For this report I calculated the mean nearest-neighbour distance, Debye temperature and density of 10 crystals of space group Pm that contain selenium, using SevenNet-0 in SevenNet, and the results are gathered in the table below.

```
crystal        mean nearest-neighbour distance (Å)  elastic Debye temperature (K)  density (g/cm³)
Mg4Te2SeS                                    2.591                            236            3.277
Cd2SeSO8                                     1.700                            289            4.670
Zr2Sn2Te3SeS4                                2.677                            154            4.970
Zn4Te2SeS                                    2.484                            186            5.080
Sc2GaSbTe5Se                                 2.809                            113            5.179
Cd4Te2SeS                                    2.678                            146            5.277
ScBiSb2Te3Se3                                2.827                            102            5.801
Cd4Hg4SeS7                                   2.592                            165            5.946
MnPb3Te2Se2                                  2.854                            152            7.113
PtPb3Te2Se2                                  2.784                            127            8.285
```

- Broadly speaking, the Debye temperature falls as the mean nearest-neighbour distance rises, though there are some exceptions.
- One exception concerns MnPb3Te2Se2 and Sc2GaSbTe5Se. The mean nearest-neighbour distance is larger for MnPb3Te2Se2 (2.854 Å) than for Sc2GaSbTe5Se (2.809 Å), while the Debye temperature of MnPb3Te2Se2, at 152 K, is higher than that of Sc2GaSbTe5Se, at 113 K.
- The mean Debye temperature is 196 K for the 6 crystals that contain sulfur and 124 K for all the others.
- Looking at the Debye temperature, the two ends of the range are Cd2SeSO8 at 289 K and ScBiSb2Te3Se3 at 102 K.

This type of calculation does not establish that every crystal listed can be made. Some of them exist only on paper.